# Volume per atom, minimum optical phonon frequency and lattice parameter c for a set of crystals of space group P31m

This table holds the volume per atom, minimum optical phonon frequency and lattice parameter c of 11 crystals of space group P31m. All values were computed in LAMMPS at the Stillinger-Weber level.

| crystal | volume per atom (Å³) | min. optical phonon at Γ (cm⁻¹) | c (Å) |
|---|---|---|---|
| Zn3Hg3TeSe2S3 | 24.88 | 65.3 | 6.74 |
| Zn6Te3SeS2 | 24.72 | 81.0 | 6.74 |
| Zn3Cd3TeSe3S2 | 25.10 | 80.0 | 6.75 |
| Hg3SeS2 | 26.08 | 51.4 | 6.85 |
| Zn6Te5S | 26.76 | 65.5 | 6.90 |
| Zn6Te5Se | 27.34 | 63.2 | 6.96 |
| Cd6TeSe3S2 | 27.63 | 74.2 | 6.97 |
| Hg6Te3SeS2 | 29.62 | 43.7 | 7.18 |
| Cd6Te3SeS2 | 29.66 | 68.3 | 7.19 |
| ZnHg5Te6 | 32.76 | 40.1 | 7.39 |
| CdHg5Te6 | 33.75 | 39.8 | 7.46 |

The volume per atom and the minimum optical phonon frequency tend to run against each other. A larger volume per atom usually comes with a lower minimum optical phonon frequency. This does not hold for Cd6Te3SeS2 against Hg3SeS2. With 29.66 Å³ its volume per atom is larger than the 26.08 Å³ of Hg3SeS2, but its minimum optical phonon frequency is higher: 68.3 cm⁻¹ compared with 51.4 cm⁻¹. The series Zn6Te3SeS2 81.0 cm⁻¹, Cd6Te3SeS2 68.3 cm⁻¹, Hg6Te3SeS2 43.7 cm⁻¹ differs in one element only, taken from successive rows of one group. The minimum optical phonon frequency falls throughout.